We compute the minimum direct gaps of 11 crystals that contain silicon with PBE+D2, using Quantum ESPRESSO, and collect the results in the table below. The geometries stem from an earlier relaxation at the PBE level. The mean atomic mass does not come from the calculations but follows directly from the formula.

```
crystal          mean atomic mass (u)  minimum direct gap (eV)
RuSi (P2_13)                     64.6                     0.32
SiGe (wurtzite)                  50.4                     0.35
MgSiAs2 (I-42d)                  50.6                     1.26
Si3Ge3N8 (R-3m)                  29.6                     1.65
SiO2 (fluorite)                  20.0                     2.05
Si4SnC5 (P3m1)                   29.1                     2.20
Si4GeC5 (P3m1)                   24.5                     2.86
Si3N4 (Fd-3m)                    20.0                     3.38
SiGeN2O (Cm)                     28.9                     3.42
ZrSiO4 (P2/c)                    30.6                     3.83
SiO2 (P6_222)                    20.0                     5.76
```

The minimum direct gap and the mean atomic mass run in opposite directions: where the minimum direct gap is larger, the mean atomic mass is usually lower. Compared with SiO2 (fluorite), ZrSiO4 has a larger minimum direct gap (3.83 eV against 2.05 eV), yet a higher mean atomic mass (30.6 u against 20.0 u), contrary to the trend.